### Minimum direct gaps of crystals that contain oxygen

For 12 crystals that contain oxygen, the minimum direct gaps were calculated with r2SCAN in VASP and collected in the table below. The crystal structures had been relaxed with PBE before these calculations. The mean atomic mass was worked out from the formula and was not part of the computed results.

| crystal | structure | mean atomic mass (u) | minimum direct gap (eV) |
|---|---|---|---|
| Mg3Zn3Cd2O8 | P3m1 | 39 | 1.1 |
| Li2ZrAlBO6 | R3m | 22 | 3.6 |
| NbAlO4 | Cmmm | 31 | 1.9 |
| TiGeO4 | P-4m2 | 31 | 2.5 |
| Ti2SnPbO6 | P4/mmm | 52 | 1.6 |
| TaAlO4 | P2/c | 45 | 4.3 |
| SiGeSn2O8 | Pm | 39 | 1.8 |
| HfO2 | Pbca | 70 | 4.8 |
| NbNO | I4_1md | 41 | 1.8 |
| ZrGeO4 | P2_1/m | 38 | 4.5 |
| GaAgO2 | P6_3/mmc | 52 | 2.1 |
| Sr2MgWO6 | I4/m | 48 | 3.4 |

In this set, the minimum direct gap did not follow the mean atomic mass in any clear way. The minimum direct gap was largest for HfO2 and smallest for Mg3Zn3Cd2O8, with values of 4.8 eV and 1.1 eV.

These calculations did not show whether all of these crystals can be made, and some of them exist only on paper.